Notes on mean nearest-neighbour distance, minimum direct gap and density in crystals of three elements

Calculated mean nearest-neighbour distance, minimum direct gap and density for 7 crystals of three elements (BEEF-vdW, VASP). The mean atomic mass is not a calculated result but follows from the formula.

| crystal | structure | mean nearest-neighbour distance (Å) | mean atomic mass (u) | minimum direct gap (eV) | density (g/cm³) |
|---|---|---|---|---|---|
| KTaO3 | R-3 | 2.0907 | 53.61 | 4.634 | 5.585 |
| HfSiSe4 | I4_1/amd | 2.3727 | 87.08 | 0.874 | 5.742 |
| Bi2SO2 | Pnnm | 2.3898 | 96.40 | 1.225 | 8.410 |
| AgGaS2 | I-42d | 2.3909 | 60.43 | 1.081 | 4.435 |
| NaBeP | P6_3/mmc | 2.4377 | 20.99 | 1.891 | 2.024 |
| MgCd5S6 | Cm | 2.5346 | 64.89 | 1.428 | 4.146 |
| ZnCd5Se6 | P3m1 | 2.6534 | 91.77 | 0.503 | 5.173 |

The mean atomic mass broadly follows the density: a higher density usually comes with a higher mean atomic mass. KTaO3 goes against this: its density is higher than that of MgCd5S6 (5.585 g/cm³ against 4.146 g/cm³), yet its mean atomic mass of 53.61 u is lower than the 64.89 u of MgCd5S6.

Density is mean atomic mass over volume per atom. The atoms of MgCd5S6 are heavier than those of KTaO3, but they occupy 26.0 Å³ each against 15.9 Å³, and that is why MgCd5S6 comes out less dense. Range of density: from 2.024 g/cm³ for NaBeP up to 8.410 g/cm³ for Bi2SO2.